**Calculated bulk moduli of crystals of space group Pm-3m**

Listed below are the bulk moduli of 14 crystals of space group Pm-3m, as obtained from calculations at the LDA level with the unnamed code. Unlike the other columns, the mean atomic mass is not a result of the calculations but is obtained from the formula of each crystal.

```
crystal  mean atomic mass (u)  bulk modulus (GPa)
Ca3GeO                   41.8                  71
Sc3Al                    40.5                  72
ZrAl3                    43.0                 114
SrSnO3                   50.9                 172
Ti3AlN                   36.9                 185
NiZn                     62.0                 192
SrRuO3                   47.3                 210
BaTaO3                   73.3                 211
BeCo                     34.0                 231
ZrOs                    140.7                 236
Ni3Ge                    62.2                 238
OsAl                    108.6                 263
RuSi                     64.6                 289
NbRh3                   100.4                 301
```

Of all entries, NbRh3 has the highest bulk modulus and Ca3GeO the lowest bulk modulus, at 301 GPa and 71 GPa respectively. In the majority of cases, the crystals of higher bulk modulus are also those of higher mean atomic mass. An exception is BeCo. Its bulk modulus (231 GPa) is higher than that of SrSnO3 (172 GPa), yet its mean atomic mass, 34.0 u, is lower than the 50.9 u of SrSnO3. ZrOs and Ni3Ge have nearly the same bulk modulus (236 GPa and 238 GPa), yet their mean atomic mass values differ clearly, at 140.7 u against 62.2 u.